We ran LDA calculations in Quantum ESPRESSO for 10 crystals of space group R-3m, and the table gives their degree of spin polarisation near the Fermi level and net spin moment per atom. The crystal structures had been relaxed with PBE before these calculations. Unlike the other columns, the mean atomic mass comes from the formula and was not calculated.

| crystal | degree of spin polarisation (%) | net moment per atom (μB) | mean atomic mass (u) |
|---|---|---|---|
| Ti4CrC5 | 2.6 | 0.0 | 30 |
| Co2Ni3O5 | 36.8 | 0.5 | 37 |
| CrMoC2 | 33.0 | 0.4 | 43 |
| MnCuS2 | 48.8 | 1.0 | 46 |
| FeCo | 64.0 | 2.1 | 57 |
| MnCuSe2 | 71.3 | 1.0 | 69 |
| Nb2Co3Ag | 21.6 | 0.6 | 78 |
| FePd | 69.0 | 1.6 | 81 |
| Co2RhIr | 17.2 | 1.0 | 103 |
| FePt | 53.8 | 1.6 | 125 |

The largest net spin moment per atom in the table belongs to FeCo, at 2.1 μB. At the other end is Ti4CrC5, with 0.0 μB. There is a tendency for the net spin moment per atom to be larger in crystals whose degree of spin polarisation near the Fermi level is higher.

Co2Ni3O5 and Co2RhIr go against this. The degree of spin polarisation near the Fermi level is 36.8 % for Co2Ni3O5 and 17.2 % for Co2RhIr, while the net spin moment per atom is 0.5 μB for Co2Ni3O5 and 1.0 μB for Co2RhIr, so Co2Ni3O5 has the smaller net spin moment per atom despite its higher degree of spin polarisation near the Fermi level. For the 3 crystals that contain iron, the mean net spin moment per atom is 1.8 μB. For all other crystals it is 0.6 μB.